Calculated values of net spin moment per atom and band gap across single layers

This table summarises the net spin moment per atom and band gap of 10 single layers. Each value comes from an r2SCAN calculation run in VASP. The crystal structures were relaxed beforehand with PBE.

```
crystal     net moment per atom (μB)  band gap (eV)
CrCl3                            0.0           2.65
VSnSe4                           0.2           0.00
Zr2HfMoTe8                       0.2           0.00
VBr3                             0.5           0.00
Ca2FeClO3                        0.7           0.00
NiO                              0.7           0.00
CrBr3                            0.8           2.11
FeNiS2                           0.8           0.00
CrSBr                            1.0           1.02
MnZnPCl                          1.2           0.41
```

MnZnPCl tops the table for net spin moment per atom with 1.2 μB, while CrCl3 comes last with 0.0 μB. Within this set, knowing the net spin moment per atom of a crystal says little about its band gap.